### Point defects in crystals that contain silicon: calculated outward shift of the neighbours and maximum shift of a host atom

The outward shift of the neighbours and maximum shift of a host atom of 10 point defects in crystals that contain silicon are listed below. They were computed with GPAW 26.7.0, using PBEsol.

| crystal | crystal structure | defect | mean outward shift of neighbours (Å) | max. shift of a host atom (Å) |
|---|---|---|---|---|
| Si7Sn2C | Cm | C-on-Sn antisite (site 1 of 2), cell of 30 atoms | -0.5 | 0.57 |
| Hf2SiGeO8 | I-4 | O vacancy (next to 1 Ge), cell of 23 atoms | -0.3 | 0.35 |
| Si4Ge | R3m | Si vacancy (site 4 of 8), cell of 29 atoms | -0.3 | 0.35 |
| Si3Ge | P3m1 | Si vacancy (site 7 of 9), cell of 35 atoms | -0.3 | 0.52 |
| Si5Ge3 | Amm2 | Si vacancy (next to 4 Si), +4.5% biaxial strain in the (001) plane, cell of 31 atoms | -0.2 | 0.20 |
| Si3Ge3N8 | P-6 | N vacancy (next to 2 Ge and 1 Si), cell of 27 atoms | -0.1 | 0.15 |
| WSi2 | P6_222 | Si vacancy, cell of 26 atoms | 0.0 | 0.19 |
| Si3GeO8 | C2 | Ge-on-Si antisite (site 1 of 2), cell of 24 atoms | 0.1 | 0.16 |
| Si2Ge3Sn | I-4m2 | Sn-on-Ge antisite (next to 2 Si and 2 Sn), cell of 30 atoms | 0.1 | 0.13 |
| SiGe2Pb | R3m | Pb-on-Si antisite, cell of 28 atoms | 0.2 | 0.26 |

The maximum shift of a host atom ranges from 0.13 Å for the Sn-on-Ge antisite in Si2Ge3Sn to 0.57 Å for the C-on-Sn antisite in Si7Sn2C. Crystals with a larger outward shift of the neighbours mostly have a smaller maximum shift of a host atom. There are exceptions. The tendency fails for the Pb-on-Si antisite in SiGe2Pb and the N vacancy in Si3Ge3N8. Of the two, the Pb-on-Si antisite in SiGe2Pb has the larger outward shift of the neighbours, with 0.2 Å against -0.1 Å. But the maximum shift of a host atom of the Pb-on-Si antisite in SiGe2Pb is larger: 0.26 Å against 0.15 Å.